### Calculated bulk modulus and band gap of crystals that contain chlorine

The table below gives the bulk modulus and band gap of 6 crystals that contain chlorine, calculated with vdW-DF2 in SIESTA.

```
crystal   structure  bulk modulus (GPa)  band gap (eV)
TiPbCl6          R3                  22            1.9
CsCl      rock salt                  23            4.5
KCl       rock salt                  23            4.9
RbCl      rock salt                  23            4.6
NaCl      rock salt                  30            5.0
Li4BrCl3       Cmmm                  33            5.3
```

Crystals with a larger band gap tend, on the whole, to have a higher bulk modulus as well. The band gap is largest for Li4BrCl3 and smallest for TiPbCl6, at 5.3 eV and 1.9 eV. The series NaCl 5.0 eV, KCl 4.9 eV, RbCl 4.6 eV, CsCl 4.5 eV varies a single element down its group, and the band gap drops with each step.